### Films with (10-10) faces that contain silicon: surface energy and mean nearest-neighbour distance

The surface energy and mean nearest-neighbour distance listed here for 9 films with (10-10) faces that contain silicon are calculated values (MACE-MPA-0, MACE).

\begin{tabular}{lrrrr}
\hline
crystal & crystal structure & film & surface energy (J/m²) & mean nearest-neighbour distance (Å) \\
\hline
SiO2(10-10) & P3\_121 & 11.6 Å & 2.2 & 1.592 \\
HfSiO4(10-10) & P6\_3mc & 5.1 Å & 0.4 & 1.701 \\
TiSiC2(10-10) & P6\_3mc & 11.2 Å & 1.9 & 1.885 \\
Co2NiSi6(10-10) & P-3m1 & 6.6 Å & 1.6 & 2.281 \\
VPtSi(10-10) & P6\_3/mmc & 7.3 Å & 1.6 & 2.385 \\
TiCoSi(10-10) & P-62m & 10.3 Å & 2.7 & 2.407 \\
HfReSi(10-10) & P-62m & 12.0 Å & 2.8 & 2.563 \\
MgScPtSi(10-10) & P6\_3mc & 11.2 Å & 1.2 & 2.575 \\
YAgSi(10-10) & P-62m & 18.0 Å & 1.5 & 2.782 \\
\hline
\end{tabular}

Here the mean nearest-neighbour distance gives no clear indication of the surface energy.